This table lists the lattice parameter b, Debye temperature and Poisson's ratio of 6 crystals of space group Fmmm that contain sulfur, calculated with PBEsol in VASP 6.6.1. The column of mean atomic mass is computed from composition, not from the calculations.

| crystal | b (Å) | elastic Debye temperature (K) | mean atomic mass (u) | Poisson's ratio |
|---|---|---|---|---|
| PdPt3S4 | 6.9538 | 230.86 | 102.49 | 0.3989 |
| Pd3PtS4 | 6.9534 | 228.54 | 80.32 | 0.4109 |
| Cs2Pd3S4 | 10.6158 | 156.32 | 79.26 | 0.3155 |
| Pt2TeS | 7.3799 | 156.15 | 137.46 | 0.4187 |
| Cs2Pd2PtS4 | 10.8308 | 147.86 | 89.11 | 0.3139 |
| Cs2Pt3S4 | 10.9058 | 133.56 | 108.81 | 0.3261 |

Of the crystals listed, PdPt3S4 has the highest Debye temperature (230.86 K) and Cs2Pt3S4 the lowest (133.56 K). Crystals with a higher Debye temperature tend to have a smaller lattice parameter b, although the relation is not strict. The tendency does not hold for PdPt3S4 and Pd3PtS4. Although the Debye temperature of PdPt3S4 is higher (230.86 K compared with 228.54 K), its lattice parameter b, 6.9538 Å, is larger than that of Pd3PtS4, 6.9534 Å. A similar Debye temperature does not imply a similar lattice parameter b: Cs2Pd3S4 (156.32 K, 10.6158 Å) and Pt2TeS (156.15 K, 7.3799 Å) are an example.